**A table of volume per atom and formation energy for crystals of two elements**

For this table we took 13 crystals of two elements and ran LDA calculations in CP2K to get their volume per atom and formation energy. The mean atomic mass was simply worked out from each formula and was not part of the calculated results. We kept in mind that LDA usually underestimates volumes slightly, so its densities run slightly high.

| crystal | volume per atom (Å³) | formation energy (eV/atom) | mean atomic mass (u) |
|---|---|---|---|
| ZrAl8 (I4/mmm) | 16.2 | −0.1262 | 34.12 |
| Si2Sn (P3m1) | 23.5 | 0.1611 | 58.29 |
| HgS (P3_121) | 20.0 | −0.1846 | 116.33 |
| MoS2 (R3m) | 16.8 | −1.1095 | 53.36 |
| Sc2Se3 (P-3m1) | 23.1 | −1.7277 | 65.37 |
| Zr2Al (P6_3/mmc) | 19.4 | −0.3915 | 69.81 |
| Al2In (CdI2 type) | 19.1 | 0.1463 | 56.26 |
| NiH (rock salt) | 6.0 | −0.2354 | 29.85 |
| Si9Pb (I-4m2) | 20.9 | 0.1119 | 46.00 |
| NiS (P4/nmm) | 14.9 | −0.4352 | 45.38 |
| Hg3Sb2 (Pn-3m) | 30.1 | 0.2339 | 169.06 |
| BN (WC type) | 5.7 | 0.9044 | 12.41 |
| Ga3Tl5 (C2/m) | 24.4 | 0.1337 | 153.88 |

Crystals whose mean atomic mass was higher usually had a volume per atom that was larger as well, with some exceptions. An exception we marked was HgS. Its mean atomic mass of 116.33 u was higher than the 58.29 u of Si2Sn, but its volume per atom of 20.0 Å³ came out smaller than the 23.5 Å³ of Si2Sn.